## Calculated electron affinity and band gap of films with (11-20) faces that contain antimony

The table lists the calculated electron affinity and band gap of 10 films with (11-20) faces that contain antimony, obtained with LDA in GPAW. The crystal structures were relaxed beforehand with PBEsol.

```
crystal            crystal structure                    film  electron affinity (eV)  band gap (eV)
AlGaSbP(11-20)                   R3m                   4.2 Å                   3.775          1.675
GaInSbP(11-20)                   R3m                   4.2 Å                   3.974          1.329
In3SbP2(11-20)                  P3m1                   8.6 Å                   4.020          1.001
Ga2In2Sb3P(11-20)                  –   9 Å, P at the surface                   4.042          1.047
GaAlSb2(11-20)                   R3m                   8.7 Å                   4.102          0.654
AlGaInSb3(11-20)                P3m1                   8.9 Å                   4.196          0.688
Ga2SbAs(11-20)                   R3m                   8.3 Å                   4.222          0.711
Ga4Sb2AsP(11-20)                   –   8 Å, P at the surface                   4.242          0.779
AlGaSbAs(11-20)                    –  8 Å, Sb at the surface                   4.332          0.439
Al2GaSbAs2(11-20)               P3m1                   8.3 Å                   4.385          0.826
```

Al2GaSbAs2(11-20) has the largest electron affinity in the table, at 4.385 eV, and AlGaSbP(11-20) the smallest, at 3.775 eV. In most cases the electron affinity is smaller where the band gap is larger. Although the band gap of Al2GaSbAs2(11-20) is larger than that of GaAlSb2(11-20) (0.826 eV against 0.654 eV), its electron affinity is larger (4.385 eV against 4.102 eV). A second deviation occurs between Ga4Sb2AsP(11-20) and AlGaInSb3(11-20), where the larger band gap belongs to Ga4Sb2AsP(11-20) (0.779 eV against 0.688 eV) but the electron affinity of Ga4Sb2AsP(11-20), 4.242 eV, is larger than that of AlGaInSb3(11-20), 4.196 eV.